Calculated gap between filled and empty levels and maximum atomic spin moment for point defects in crystals that contain oxygen

The table below covers 9 point defects in crystals that contain oxygen. Its columns give the gap between filled and empty levels and maximum atomic spin moment. None of these values was measured. They come from PBE+D3(BJ) calculations in Quantum ESPRESSO 7.5. We did not relax the structures with the same method. That step was done with PBE.

```
crystal    crystal structure                                      defect  gap between filled and empty levels (eV)  max. spin moment of an atom (μB)
SiGeO4                C222_1                   P-doped, cell of 24 atoms                                     1.365                              0.38
GaInO3                   R3c                Ga vacancy, cell of 39 atoms                                     0.000                              0.37
Mg5ZnO6                 P2/m  Mg vacancy (site 2 of 3), cell of 23 atoms                                     0.000                              0.24
AlInO3                   R3m                In vacancy, cell of 34 atoms                                     0.082                              0.34
ZnBeO2                  P3m1                  Cu-doped, cell of 36 atoms                                     0.183                              0.53
SiO2                  P3_221                   N-doped, cell of 27 atoms                                     0.971                              0.52
SrCu2O2             I4_1/amd                                     12.5% F                                     0.000                              0.13
Li3PO4                Pmn2_1  Li vacancy (site 1 of 2), cell of 31 atoms                                     0.000                              0.10
RbLi6BiO6               R-3m                Li vacancy, cell of 27 atoms                                     0.000                              0.12
```

The maximum atomic spin moment spans a range from 0.10 μB for the Li vacancy in Li3PO4 to 0.53 μB for Cu-doped ZnBeO2. In most cases a larger maximum atomic spin moment goes with a larger gap between filled and empty levels. Cu-doped ZnBeO2 and P-doped SiGeO4 break the pattern. Cu-doped ZnBeO2 has the larger maximum atomic spin moment, at 0.53 μB against 0.38 μB. Its gap between filled and empty levels, 0.183 eV, is smaller than the 1.365 eV of P-doped SiGeO4. Cu-doped ZnBeO2 and N-doped SiO2 have nearly the same maximum atomic spin moment, 0.53 μB and 0.52 μB. Their gap between filled and empty levels differs clearly: 0.183 eV against 0.971 eV.